**Calculated band gap and maximum zone-centre phonon frequency without LO shift of crystals that contain gallium**

The band gap and maximum zone-centre phonon frequency without LO shift of 6 crystals that contain gallium are collected here. Each value is the result of a calculation with PBE in Quantum ESPRESSO 7.5.

```
crystal    structure  band gap (eV)  max. phonon at Γ, no LO shift (cm⁻¹)
Y2GaInN4       I-4m2            1.4                                577.33
LiGaO2          Cmmm            2.7                                628.13
GaAs       rock salt            0.0                                110.78
ScGaN2        P4/mmm            0.0                                520.70
ScGaIn2O6      P-6m2            1.7                                620.27
ZrGa3         I4/mmm            0.0                                238.98
```

As a rule here, the maximum zone-centre phonon frequency without LO shift is higher in crystals whose band gap is larger.